# Crystals of space group I4/mmm: density and volume per atom from calculations

What you see in the table are the density and volume per atom of 10 crystals of space group I4/mmm, calculated with PBE using the unnamed code. The mean atomic mass is just the formula's atomic masses averaged, so it is not an output of the calculations. One thing to remember about PBE is that its volumes are usually slightly too large and its densities slightly too low.

| crystal | mean atomic mass (u) | density (g/cm³) | volume per atom (Å³) |
|---|---|---|---|
| K3H | 30 | 0.96 | 51.3 |
| KRu | 70 | 4.04 | 28.8 |
| Al3SiSe4 | 53 | 4.32 | 20.4 |
| La3LuO2 | 104 | 4.87 | 35.5 |
| Mg2ZnTe3 | 83 | 5.31 | 25.9 |
| In3As | 105 | 6.79 | 25.6 |
| NaRh2 | 76 | 7.55 | 16.8 |
| WMo2 | 125 | 13.06 | 15.9 |
| TaRu2 | 128 | 13.54 | 15.7 |
| Pt | 195 | 20.43 | 15.9 |

The density spans from 0.96 g/cm³ for K3H up to 20.43 g/cm³ for Pt. As a rough pattern, crystals with a higher mean atomic mass also tend to have a higher density, though not every pair follows it. Not every pair fits. For La3LuO2 the mean atomic mass is 104 u and for NaRh2 it is 76 u, so La3LuO2 is ahead there. Its density, however, is lower: 4.87 g/cm³ for La3LuO2, 7.55 g/cm³ for NaRh2. The volume per atom of La3LuO2 is 35.5 Å³, against 16.8 Å³ for NaRh2. That is why La3LuO2 is less dense even though its atoms are heavier, since density is mean atomic mass divided by volume per atom.